The table below covers 12 films that contain gallium. The mean nearest-neighbour distance and minimum direct gap in it were calculated with PBEsol, using VASP 6.6.1.

| crystal | crystal structure | film | mean nearest-neighbour distance (Å) | minimum direct gap (eV) |
|---|---|---|---|---|
| GaN(11-20) | R-3m | 6.3 Å | 1.6677 | 0.61 |
| Al2GaN3(11-20) | P-3m1 | 8.7 Å | 1.9546 | 0.55 |
| GaInSbN(11-20) | R3m | 3.9 Å | 2.0935 | 1.58 |
| Al3GaS6(010) | Cm | 5.4 Å | 2.2284 | 1.73 |
| AlGa3As2P2(010) | Cm | 5.9 Å | 2.3701 | 0.44 |
| GaInAsP(010) | Pm | 14.2 Å | 2.4183 | 0.95 |
| AlGaSbAs(11-20) | R3m | 4.2 Å | 2.4606 | 1.50 |
| AlGa2SbAs2(010) | Imm2 | 8.3 Å | 2.4779 | 0.93 |
| GaInAs2(100) | Pmn2_1 | 12.4 Å | 2.4847 | 0.90 |
| AlGa4Sb2As3(11-20) | R3m | 8.3 Å | 2.5025 | 1.08 |
| Al2Ga4Sb3As3(010) | Cm | 12.5 Å | 2.5053 | 0.57 |
| Al4GaSb4P(11-20) | R3m | 4.3 Å | 2.5246 | 1.54 |

The minimum direct gap spans from 0.44 eV for AlGa3As2P2(010) up to 1.73 eV for Al3GaS6(010). So here the mean nearest-neighbour distance doesn't follow the minimum direct gap in any obvious way.